# The minimum direct gap, ionisation energy and electron affinity of films with (100) faces that contain phosphorus

The following table gathers 15 films with (100) faces that contain phosphorus. For each of them, the minimum direct gap, ionisation energy and electron affinity were obtained by calculation with HSE06@PBE in GPAW 26.7.0. Before these calculations were made, the structures were relaxed with PBEsol, a different method.

| crystal | crystal structure | film | minimum direct gap (eV) | ionisation energy (eV) | electron affinity (eV) |
|---|---|---|---|---|---|
| Ga5As3P2(100) | Imm2 | 7.9 Å | 1.69 | 5.5 | 3.8 |
| Al2GaAs2P(100) | Imm2 | 4.0 Å | 2.71 | 6.0 | 3.4 |
| AlGa2P2N(100) | Imm2 | 3.6 Å | 1.97 | 5.7 | 3.8 |
| Ga2AsP(100) | Pmn2_1 | 3.9 Å | 2.45 | 5.8 | 3.4 |
| BaCdPF(100) | P4/nmm | 8.6 Å | 1.82 | 4.1 | 2.3 |
| AlIn2P3(100) | I-4m2 | 4.1 Å | 2.69 | 5.9 | 3.5 |
| GaInP2(100) | Pmn2_1 | 10.0 Å | 1.68 | 5.7 | 4.0 |
| GaAlP2(100) | Pmn2_1 | 3.8 Å | 2.98 | 6.4 | 3.5 |
| Ga2InAs2P(100) | Imm2 | 4.0 Å | 2.15 | 5.6 | 3.5 |
| In3AsP2(100) | I-4m2 | 8.4 Å | 1.72 | 5.4 | 3.7 |
| AlGa2AsP2(100) | I-4m2 | 3.9 Å | 2.58 | 5.9 | 3.4 |
| Al2InAs2P(100) | I-4m2 | 8.1 Å | 2.11 | 5.6 | 3.9 |
| Al3In2P5(100) | Imm2 | 6.0 Å | 1.45 | 5.9 | 4.7 |
| Ta3P3S2O13(100) | – | 10 Å, S at the surface | 2.82 | 7.0 | 4.2 |
| Al3Sb2P(100) | Imm2 | 6.3 Å | 0.85 | 5.5 | 4.9 |

On the whole, the minimum direct gap is larger where the ionisation energy is higher. This is a tendency, not a strict law. Al3In2P5(100) is an exception: its ionisation energy is higher than that of Ga2InAs2P(100) (5.9 eV against 5.6 eV), yet its minimum direct gap is smaller, 1.45 eV against 2.15 eV. Another departure concerns GaInP2(100) and BaCdPF(100). Although GaInP2(100) has the higher ionisation energy of the two, 5.7 eV as opposed to 4.1 eV, it shows the smaller minimum direct gap: 1.68 eV against 1.82 eV for BaCdPF(100). The ionisation energy of Ga2InAs2P(100) (5.6 eV) is close to that of Al3Sb2P(100) (5.5 eV). Their minimum direct gap, however, differs clearly, 2.15 eV against 0.85 eV.